A table of elastic constant C44, density and lattice parameter a for crystals with the bcc structure

Here we collect the elastic constant C44, density and lattice parameter a of 15 crystals with the bcc structure. Every value was calculated with MACE-MPA-0, using MACE.

| crystal | C44 (GPa) | density (g/cm³) | a (Å) |
|---|---|---|---|
| Li | 15.1 | 0.571 | 3.43 |
| Na | 6.0 | 1.043 | 4.18 |
| Rb | 1.9 | 1.605 | 5.61 |
| Mg | 34.4 | 1.781 | 3.57 |
| Sr | 12.6 | 2.687 | 4.77 |
| Sc | 19.3 | 3.041 | 3.66 |
| In | 6.0 | 6.933 | 3.80 |
| Cr | 107.3 | 7.342 | 2.87 |
| Fe | 129.8 | 7.791 | 2.88 |
| Cu | 94.7 | 8.711 | 2.89 |
| Ag | 56.6 | 9.810 | 3.32 |
| Mo | 85.9 | 10.183 | 3.15 |
| Ru | 150.7 | 11.608 | 3.07 |
| Ta | 39.0 | 16.442 | 3.32 |
| Au | 52.0 | 17.962 | 3.31 |

The elastic constant C44 and the density mostly go up together in this table: a higher elastic constant C44 usually comes with a higher density. Not every crystal fits, though. Cr has a higher elastic constant C44 than Ta (107.3 GPa against 39.0 GPa), yet a lower density (7.342 g/cm³ against 16.442 g/cm³).